Computed effective electron mass and band gap across crystals of space group P3m1

For 10 crystals of space group P3m1, the effective electron mass and band gap were calculated with PBEsol using ABINIT. The results are given below.

| crystal | electron mass (mₑ) | band gap (eV) |
|---|---|---|
| LuCuBrN | 0.33 | 1.59 |
| ScAl2N3 | 1.04 | 2.84 |
| Al5GaSb6 | 0.08 | 0.49 |
| AlInAs2 | 0.04 | 0.42 |
| ZnCd3SeS3 | 0.10 | 0.66 |
| Al2InSb3 | 0.05 | 0.65 |
| MgZn2Se3 | 0.11 | 1.45 |
| AlB3P2N2 | 0.47 | 0.58 |
| Sc2AlN3 | 1.49 | 2.59 |
| MgCd3SeS3 | 0.14 | 0.99 |

The band gap and the effective electron mass generally rise together across the table. The tendency does not hold for MgZn2Se3 and AlB3P2N2. The band gap of MgZn2Se3 is larger, 1.45 eV against 0.58 eV, but its effective electron mass, 0.11 mₑ, is smaller than that of AlB3P2N2, 0.47 mₑ.

ScAl2N3 shows the largest band gap, 2.84 eV, while AlInAs2 shows the smallest band gap, 0.42 eV. For the 4 crystals that contain nitrogen, the mean band gap is 1.90 eV. For the remaining crystals it is 0.78 eV. Calculations of this kind say nothing about whether each of these crystals can be prepared. Several are hypothetical.